Listed in this table are 10 crystals that contain nitrogen, together with their mean nearest-neighbour distance, elastic constant C12, elastic constant C44 and shear modulus. All values were calculated with PET-OMAD-S using UPET 0.3.1.

```
crystal            mean nearest-neighbour distance (Å)  C12 (GPa)  C44 (GPa)  shear modulus (GPa)
ZrCu2N2 (P-3m1)                                   2.12      139.8         86                75.28
Al2GaN3 (I-4m2)                                   1.90       57.2        155               109.11
Ga4SbPN2 (I-42m)                                  2.15       80.3         56                50.37
Al2GaIn3N6 (P3m1)                                 2.00      103.8         54                67.46
Ga2In4Sb5N (P3m1)                                 2.56       44.7         17                13.04
ScAl4GaN6 (P3m1)                                  1.91      126.3         71                87.12
NbN (rock salt)                                   2.19      181.5        127               168.04
Ta3NbV2N6 (P321)                                  2.05      226.4        189               166.71
Zr3CN2 (P-3m1)                                    2.28      127.3        172               144.36
Ga3In5N8 (P-4)                                    2.02      120.3         91                63.24
```

Of the crystals in the table, NbN has the highest shear modulus, at 168.04 GPa, and Ga2In4Sb5N the lowest, at 13.04 GPa. Taken as a whole, the table shows a higher shear modulus for crystals whose elastic constant C44 is higher.

An exception is found in Zr3CN2 and NbN. The elastic constant C44 of Zr3CN2 is higher (172 GPa against 127 GPa), but its shear modulus, at 144.36 GPa, is lower than that of NbN, at 168.04 GPa. The mean shear modulus is 65.06 GPa for the 6 crystals that contain gallium, as against 138.60 GPa for the rest of the table.